### Young's modulus, maximum zone-centre phonon frequency without LO shift, formation energy and minimum optical phonon frequency of crystals that contain indium

The table below lists the Young's modulus, maximum zone-centre phonon frequency without LO shift, formation energy and minimum optical phonon frequency of 9 crystals that contain indium, as calculated with PBE in GPAW.

```
crystal           Young's modulus (GPa)  max. phonon at Γ, no LO shift (cm⁻¹)  formation energy (eV/atom)  min. optical phonon at Γ (cm⁻¹)
InN (wurtzite)                    140.6                                 538.4                        0.10                               85
GaInBiAs (Pmm2)                    53.0                                 203.6                       -0.09                               34
In3SbAsP (Imm2)                    62.2                                 273.2                       -0.18                               43
In4SbP3 (Amm2)                     68.7                                 291.9                       -0.18                               37
GaInSbAs (Pmm2)                    66.9                                 216.2                       -0.19                               49
In3AsP2 (P3m1)                     73.3                                 311.0                       -0.25                               42
InCuTe2 (P-4m2)                    50.8                                 168.8                       -0.28                               46
In2SeS (Pmn2_1)                    34.9                                 298.2                       -0.50                               36
AlInCu2O4 (C2/m)                  139.8                                 682.5                       -1.51                              100
```

InN stands at the upper end of the range, with a Young's modulus of 140.6 GPa, and In2SeS at the lower end, with 34.9 GPa. The maximum zone-centre phonon frequency without LO shift and the Young's modulus rise together in most cases, though not in every pair of crystals. One departure concerns In2SeS and GaInSbAs. With a maximum zone-centre phonon frequency without LO shift of 298.2 cm⁻¹, In2SeS exceeds GaInSbAs (216.2 cm⁻¹), while its Young's modulus, at 34.9 GPa, is lower than that of GaInSbAs, at 66.9 GPa.